For 8 crystals of space group P4_2/mnm that contain oxygen, I computed the band gaps with FLEUR at the PBEsol level, and the results are collected in the following table. I took the structures from an earlier relaxation with LDA. I obtained the mean atomic mass from the formula, not from the calculations.

```json
[
  {"crystal": "NbO2", "mean atomic mass (u)": 41.63, "band gap (eV)": 0.0},
  {"crystal": "MoO2", "mean atomic mass (u)": 42.65, "band gap (eV)": 0.0},
  {"crystal": "VO2", "mean atomic mass (u)": 27.65, "band gap (eV)": 0.0},
  {"crystal": "SnO2", "mean atomic mass (u)": 50.24, "band gap (eV)": 1.1},
  {"crystal": "GeO2", "mean atomic mass (u)": 34.88, "band gap (eV)": 1.9},
  {"crystal": "TiO2", "mean atomic mass (u)": 26.62, "band gap (eV)": 1.9},
  {"crystal": "HfO2", "mean atomic mass (u)": 70.16, "band gap (eV)": 4.0},
  {"crystal": "SiO2", "mean atomic mass (u)": 20.03, "band gap (eV)": 5.6}
]
```

Across this set, the band gap gives no reliable indication of the mean atomic mass. The band gap decreases steadily along SiO2 5.6 eV, GeO2 1.9 eV, SnO2 1.1 eV, where only one element changes, descending one group.